Elastic constant C11 and maximum zone-centre phonon frequency without LO shift of crystals that contain tungsten

We calculated the elastic constant C11 and maximum zone-centre phonon frequency without LO shift of 13 crystals that contain tungsten with PET-OMat-S, using UPET 0.3.1. The results are listed below.

```
crystal,structure,C11 (GPa),"max. phonon at Γ, no LO shift (cm⁻¹)"
Ru3W2,R-3m,429,182.0
TiWTe8,P422,64,239.5
TiRh2W,P4/mmm,416,249.5
TiAl2W,P4/mmm,278,300.6
TaNbWSi6,I4mm,278,401.9
WSnS4,P-4m2,103,410.8
TaWN,P3m1,298,473.4
TaW2N3,P-62m,613,569.9
Hf2WMoN4,P4mm,481,589.6
TiW5N6,P-31m,594,611.9
Ta2WC3,I4/mmm,567,657.9
WSO6,P4/mmm,444,813.8
ZrWB4,P-6m2,486,878.6
```

Crystals with a higher maximum zone-centre phonon frequency without LO shift mostly have a higher elastic constant C11 as well. WSnS4 and Ru3W2 run counter to this tendency. The maximum zone-centre phonon frequency without LO shift of WSnS4 (410.8 cm⁻¹) exceeds that of Ru3W2 (182.0 cm⁻¹), whereas the elastic constant C11 of WSnS4 (103 GPa) is lower than that of Ru3W2 (429 GPa). Also compare WSO6 with TaW2N3. Although the maximum zone-centre phonon frequency without LO shift of WSO6 is higher (813.8 cm⁻¹ versus 569.9 cm⁻¹), its elastic constant C11 is lower (444 GPa versus 613 GPa). The maximum zone-centre phonon frequency without LO shift is highest for ZrWB4, at 878.6 cm⁻¹, and lowest for Ru3W2, at 182.0 cm⁻¹. The 4 crystals that contain titanium have a mean maximum zone-centre phonon frequency without LO shift of 350.4 cm⁻¹, the others a mean of 553.1 cm⁻¹.